For 15 crystals that contain zinc, the table gives the band gap and effective electron mass. These are calculated values, obtained with rSCAN in VASP. Before these calculations, the structures were relaxed with a different method, r2SCAN. Unlike the other columns, the mean atomic mass needs no calculation of this kind, since the formula alone fixes it.

| crystal | band gap (eV) | electron mass (mₑ) | mean atomic mass (u) |
|---|---|---|---|
| Zn3TeSeS (Imm2) | 1.58 | 0.14 | 72 |
| MgZnSi2O6 (Cm) | 2.42 | 0.39 | 24 |
| Mg5Zn2O7 (Immm) | 3.30 | 0.35 | 26 |
| La2ZnNiO6 (R-3) | 1.18 | 1.31 | 50 |
| ZnCd5SeS5 (P31m) | 1.54 | 0.15 | 72 |
| MgZnCd3Te4Se (C222) | 1.40 | 0.12 | 102 |
| ZnBeCd3Te4Se (C222) | 1.36 | 0.13 | 100 |
| ZnAl2O4 (spinel) | 4.76 | 0.37 | 26 |
| Mg3Zn2Cd3S8 (Pm) | 2.40 | 0.21 | 50 |
| Mg5Zn2S7 (Immm) | 1.34 | 0.48 | 34 |
| V2Zn2O7 (C2/m) | 2.30 | 1.43 | 31 |
| Zn6Se5S (Cm) | 1.89 | 0.14 | 68 |
| ZnCd3PbTe4Se (C222) | 0.49 | 0.20 | 120 |
| Zn5HgTe6 (Pm) | 1.17 | 0.09 | 108 |
| Mg3Zn2Cd3Te8 (Pm) | 1.60 | 0.13 | 98 |

In most of the table, the effective electron mass falls as the mean atomic mass rises, so that a higher mean atomic mass tends to come with a smaller effective electron mass. La2ZnNiO6 and Mg5Zn2O7 go against the tendency. Although the mean atomic mass of La2ZnNiO6 is higher (50 u versus 26 u), its effective electron mass is larger than that of Mg5Zn2O7 (1.31 mₑ versus 0.35 mₑ).

If we take the 5 crystals that contain oxygen, their effective electron mass averages 0.77 mₑ. For the rest of the table the average is 0.18 mₑ. Of all the crystals in the table, V2Zn2O7 has the largest effective electron mass, 1.43 mₑ, and Zn5HgTe6 the smallest, 0.09 mₑ.